**Crystals that contain germanium compared by band gaps**

Using TASK in VASP, band gaps were calculated for 13 crystals that contain germanium, and the table gives the results. The crystal structures were relaxed beforehand with another method, r2SCAN. Unlike the other columns, the mean atomic mass comes from the formula, not from the calculations.

| crystal | mean atomic mass (u) | band gap (eV) |
|---|---|---|
| MgGeP2 (I-42d) | 39.72 | 2.20 |
| VAlMoGe3 (Cm) | 65.29 | 0.00 |
| HfGeO4 (I4_1/a) | 52.52 | 5.79 |
| VMoGe3As (Cm) | 73.28 | 0.00 |
| Mg3Si2GeP6 (C2) | 32.30 | 1.41 |
| VMoSiGe3 (Cm) | 65.48 | 0.00 |
| GeN2 (Pa-3) | 33.55 | 3.41 |
| ScRhGe (P-62m) | 73.50 | 0.00 |
| ScAuGe (half-Heusler) | 104.85 | 0.52 |
| ScNiGe (P-62m) | 58.76 | 0.00 |
| ZnGa2GeN4 (I-42m) | 41.69 | 2.70 |
| SiGe (zinc blende) | 50.36 | 1.10 |
| ZnCu2GeS4 (I-4) | 49.17 | 1.43 |

As a rule, a larger band gap goes with a lower mean atomic mass in this table. Against the trend, the mean atomic mass of HfGeO4 (52.52 u) is higher than that of Mg3Si2GeP6 (32.30 u), even though the band gap of HfGeO4 is larger, 5.79 eV against 1.41 eV. In ScAuGe versus VAlMoGe3 the tendency breaks down too. Although ScAuGe has the larger band gap, at 0.52 eV against 0.00 eV, the mean atomic mass of ScAuGe (104.85 u) is higher than that of VAlMoGe3 (65.29 u).